Crystals that contain oxygen: density, mean nearest-neighbour distance and formation energy

SevenNet-l3i5 calculations in SevenNet gave the density, mean nearest-neighbour distance and formation energy listed here for 17 crystals that contain oxygen. Mean atomic masses come from the formulas, not from the calculations.

| crystal | structure | density (g/cm³) | mean nearest-neighbour distance (Å) | formation energy (eV/atom) | mean atomic mass (u) |
|---|---|---|---|---|---|
| Mg4ZnO5 | Immm | 4.13 | 2.126 | -2.42 | 24 |
| Na3CuO3 | P4_2/mnm | 3.14 | 2.032 | -1.15 | 26 |
| ZnCuSi2O6 | R3 | 5.06 | 1.826 | -1.90 | 28 |
| Mg4Zn3O7 | R-3m | 4.86 | 2.140 | -2.10 | 29 |
| Sc4S3O3 | R32 | 3.35 | 2.270 | -2.52 | 32 |
| SrTiO3 | I4/mcm | 4.98 | 2.115 | -3.14 | 37 |
| TiGe2SnO6 | P4/mmm | 5.47 | 2.115 | -1.44 | 41 |
| ZrHfTi2O8 | I-4m2 | 5.47 | 1.866 | -3.16 | 41 |
| Ca2AlBiO6 | Fm-3m | 5.45 | 2.096 | -2.14 | 41 |
| Ga3InCu4O8 | P-3m1 | 6.08 | 1.911 | -1.25 | 44 |
| LaNbO4 | Cmmm | 5.38 | 2.078 | -2.86 | 49 |
| ZrHfSn2O8 | P-1 | 6.85 | 2.091 | -2.50 | 53 |
| PbSb2O6 | R3 | 6.62 | 2.077 | -1.18 | 61 |
| GaBiO3 | R-3c | 9.03 | 2.076 | -1.45 | 65 |
| Rb2Hf2O5 | P4/mmm | 6.67 | 2.239 | -2.76 | 68 |
| Lu3GaO6 | R3 | 9.06 | 2.091 | -3.16 | 69 |
| Hf2CO | R-3m | 12.79 | 2.288 | -1.79 | 96 |

Of all entries, Hf2CO has the highest density (12.79 g/cm³) and Na3CuO3 the lowest density (3.14 g/cm³). A higher mean atomic mass tends to go with a higher density. One exception is LaNbO4 compared with TiGe2SnO6: a higher mean atomic mass (49 u against 41 u), but a lower density (5.38 g/cm³ against 5.47 g/cm³). Crystals that contain hafnium (4 in the table) average 7.94 g/cm³ in density, the rest 5.59 g/cm³.